**Table: work function and density of states near the Fermi level for films with (100) faces that contain oxygen**

The table lists work function and density of states near the Fermi level for 7 films with (100) faces that contain oxygen, calculated with PBE in VASP 6.6.1.

| crystal | crystal structure | film | work function (eV) | DOS within 0.2 eV of the Fermi level (states/eV per atom) |
|---|---|---|---|---|
| CsO2(100) | I4/mmm | 8.9 Å | 3.5 | 2.149 |
| TaWO4(100) | P-42_1m | 5.0 Å | 5.0 | 0.417 |
| VO2(100) | rutile | 9.2 Å | 5.8 | 0.404 |
| TiIrO4(100) | I-4m2 | 7.7 Å | 5.8 | 0.350 |
| WO2(100) | – | 10 Å, O at the surface | 5.9 | 0.335 |
| Sr2CuBr2O2(100) | I4/mmm | 4.0 Å | 5.4 | 0.236 |
| VMnO4(100) | Cmmm | 9.5 Å | 6.4 | 0.211 |

The density of states near the Fermi level ranges from 0.211 states/eV per atom for VMnO4(100) to 2.149 states/eV per atom for CsO2(100). Sorting by density of states near the Fermi level roughly reverses the order by work function: the higher the density of states near the Fermi level, the smaller the work function, on the whole. Exceptions exist, among them VO2(100) and Sr2CuBr2O2(100). The density of states near the Fermi level of VO2(100) is higher (0.404 states/eV per atom versus 0.236 states/eV per atom), while its work function is larger (5.8 eV versus 5.4 eV).